Films that contain zinc, with computed electron affinity, minimum direct gap and ionisation energy

The table below lists the electron affinity, minimum direct gap and ionisation energy of 8 films that contain zinc, as calculated with HSE06@PBE in GPAW. Before the values were computed, the structures were relaxed with r2SCAN.

| crystal | crystal structure | film | electron affinity (eV) | minimum direct gap (eV) | ionisation energy (eV) |
|---|---|---|---|---|---|
| Zn2BeTeS2(010) | Imm2 | 3.9 Å | 2.436 | 2.78 | 5.2 |
| Na4ZnCdS4(001) | I222 | 16.3 Å | 2.439 | 3.12 | 5.6 |
| MgZnSeS(11-20) | P3m1 | 8.0 Å | 3.174 | 3.63 | 6.8 |
| Zn2CdSeS2(100) | I-4m2 | 7.9 Å | 3.720 | 2.81 | 6.5 |
| ZnSnO3(0001) | R-3 | 4.7 Å | 3.753 | 4.20 | 8.0 |
| ZnS(10-10) | P6_3mc | 4.4 Å | 3.871 | 1.80 | 5.7 |
| MgZn2O3(010) | Imm2 | 14.5 Å | 4.224 | 3.39 | 7.6 |
| ZnSiP2(110) | I-42d | 9.5 Å | 4.361 | 1.88 | 6.1 |

If the crystals are compared pairwise, the one with the larger minimum direct gap mostly also has the higher ionisation energy. The trend does not hold for Zn2BeTeS2(010) and ZnS(10-10): although Zn2BeTeS2(010) has the larger minimum direct gap of the two (2.78 eV against 1.80 eV), its ionisation energy of 5.2 eV is lower than the 5.7 eV of ZnS(10-10).

The table may be divided into the 5 crystals that contain sulfur and the others. The mean ionisation energy is 6.0 eV in the first group and 7.2 eV in the second. The crystals Zn2BeTeS2(010) and Zn2CdSeS2(100) have nearly the same minimum direct gap (2.78 eV and 2.81 eV), yet their values of ionisation energy differ clearly: 5.2 eV against 6.5 eV.